For 13 point defects in crystals that contain nitrogen, the distance to the site's neighbours, maximum gap near the Fermi level, change in volume per atom and substitution energy given here were calculated with r2SCAN, using the unnamed plane-wave code.

| crystal | crystal structure | defect | mean distance to neighbours (Å) | max. gap near the Fermi level (eV) | change in volume (%) | substitution energy (eV) |
|---|---|---|---|---|---|---|
| AlGa2N3 | R3 | Ge-doped, cell of 48 atoms | 1.9096 | 2.930 | 0.844 | 3.1 |
| Al2PN | R3m | Ga-doped, cell of 52 atoms | 1.9897 | 0.412 | 0.045 | 0.8 |
| SiGeSnN4 | Pm | Sb-doped, cell of 28 atoms | 2.0202 | 1.405 | 0.123 | 1.9 |
| AlN | wurtzite | Li-doped, cell of 72 atoms | 2.0565 | 4.123 | 0.490 | 6.2 |
| TaNO | P2_1/c | Zr-doped, cell of 24 atoms | 2.1773 | 2.343 | 1.540 | 0.6 |
| GaAlN2 | P3m1 | Si-doped, cell of 48 atoms | 2.2063 | 0.339 | 3.372 | 6.9 |
| Sc2GaN3 | Cmc2_1 | Mg-doped, cell of 36 atoms | 2.2097 | 1.647 | -0.426 | 3.4 |
| PtN2 | Pa-3 | Pb-doped, cell of 48 atoms | 2.2208 | 1.330 | 2.103 | 2.9 |
| Sc2GaIn2N5 | R3m | O-doped, cell of 40 atoms | 2.3143 | 1.452 | -0.006 | -2.4 |
| Ge3N4 | P31c | S-doped, cell of 28 atoms | 2.3439 | 1.486 | 2.951 | 2.7 |
| Y3InN4 | I4/mmm | Ga-doped, cell of 32 atoms | 2.4395 | 1.272 | -0.056 | 0.4 |
| ZrZnN2 | P3m1 | P-doped, cell of 36 atoms | 2.4720 | 2.131 | 2.683 | 1.3 |
| LaN3O6 | R3m | Sr-doped, cell of 50 atoms | 2.6582 | 2.607 | 0.694 | 2.9 |

Of all entries, the distance to the site's neighbours is largest for Sr-doped LaN3O6 and smallest for Ge-doped AlGa2N3, the values being 2.6582 Å and 1.9096 Å respectively. No consistent relation between the distance to the site's neighbours and the substitution energy can be seen in these data. Of the crystals listed, 4 contain aluminium. Their distance to the site's neighbours averages 2.0405 Å, while the remaining crystals average 2.3173 Å. Although the distance to the site's neighbours of Si-doped GaAlN2 (2.2063 Å) is close to that of Pb-doped PtN2 (2.2208 Å), their substitution energy values, 6.9 eV and 2.9 eV, are distinctly different. Only neutral defects are treated, and the energies assume that atoms are exchanged with the pure elements.